### Table of minimum optical phonon frequency and elastic constant C13 for crystals of four elements

Calculations with PET-OMat-S in UPET were carried out for 8 crystals of four elements, and the resulting minimum optical phonon frequency and elastic constant C13 are collected in the table. The column with the mean atomic mass is derived from the formula, not from the calculated results.

| crystal | structure | min. optical phonon at Γ (cm⁻¹) | C13 (GPa) | mean atomic mass (u) |
|---|---|---|---|---|
| Ti2VSi5Ge | I4mm | 117 | 88 | 39.97 |
| Nb2AlAsS4 | P-3m1 | 34 | 39 | 51.99 |
| TiNbAl2Co4 | P4/mmm | 166 | 109 | 53.81 |
| CaZnIN | R3m | 52 | 18 | 61.59 |
| CsZn4AsN2 | P4/mmm | −27 | 22 | 62.17 |
| Ga4SbAs2P3 | R3m | 12 | 33 | 64.34 |
| TaVCN | P3m1 | 195 | 150 | 64.48 |
| MnFeCo3Pt3 | R-3m | 65 | 66 | 109.10 |

In terms of elastic constant C13, TaVCN comes out on top with 150 GPa, and CaZnIN at the bottom with 18 GPa. On the whole, elastic constant C13 increases along with minimum optical phonon frequency: where the minimum optical phonon frequency is higher, the elastic constant C13 is usually higher too.

Exceptions exist, such as CaZnIN compared with Ga4SbAs2P3. The minimum optical phonon frequency of CaZnIN (52 cm⁻¹) is higher than that of Ga4SbAs2P3 (12 cm⁻¹), but its elastic constant C13 (18 GPa) is lower than 33 GPa. When only the 3 crystals that contain arsenic are considered, the mean elastic constant C13 is 31 GPa. The rest average 86 GPa. A negative entry among the phonon frequencies should be read as an imaginary frequency, which means that the structure is unstable in this form.